### Crystals that contain iron: density, shear modulus and maximum zone-centre phonon frequency without LO shift

For 8 crystals that contain iron, density, shear modulus and maximum zone-centre phonon frequency without LO shift were calculated with PET-OMat-S using UPET. The results are listed below.

```json
[
  {"crystal": "Fe2CoPd", "structure": "R-3m", "density (g/cm³)": 9.11, "shear modulus (GPa)": 39.55, "max. phonon at Γ, no LO shift (cm⁻¹)": 247.2},
  {"crystal": "Fe2CoCu", "structure": "P2/m", "density (g/cm³)": 8.46, "shear modulus (GPa)": 41.05, "max. phonon at Γ, no LO shift (cm⁻¹)": 302.0},
  {"crystal": "LaFe2BiO6", "structure": "R-3", "density (g/cm³)": 5.99, "shear modulus (GPa)": 46.26, "max. phonon at Γ, no LO shift (cm⁻¹)": 573.3},
  {"crystal": "YHfFe4", "structure": "F-43m", "density (g/cm³)": 9.15, "shear modulus (GPa)": 52.12, "max. phonon at Γ, no LO shift (cm⁻¹)": 298.9},
  {"crystal": "Zr2FePd3", "structure": "R-3m", "density (g/cm³)": 9.14, "shear modulus (GPa)": 57.13, "max. phonon at Γ, no LO shift (cm⁻¹)": 309.0},
  {"crystal": "Fe3CoNi2", "structure": "Pmmm", "density (g/cm³)": 8.48, "shear modulus (GPa)": 62.76, "max. phonon at Γ, no LO shift (cm⁻¹)": 285.9},
  {"crystal": "Al3GaFeNi3", "structure": "P4mm", "density (g/cm³)": 6.61, "shear modulus (GPa)": 69.26, "max. phonon at Γ, no LO shift (cm⁻¹)": 357.9},
  {"crystal": "Fe2CoPd5", "structure": "P4/mmm", "density (g/cm³)": 10.34, "shear modulus (GPa)": 70.06, "max. phonon at Γ, no LO shift (cm⁻¹)": 221.1}
]
```

The highest maximum zone-centre phonon frequency without LO shift in the table belongs to LaFe2BiO6 at 573.3 cm⁻¹, the lowest to Fe2CoPd5 at 221.1 cm⁻¹. In most pairs of crystals, the one with the higher density has the lower maximum zone-centre phonon frequency without LO shift. An exception: YHfFe4 has a density of 9.15 g/cm³ against 9.11 g/cm³ for Fe2CoPd, so the higher value, but a maximum zone-centre phonon frequency without LO shift of 298.9 cm⁻¹ against 247.2 cm⁻¹, which is higher.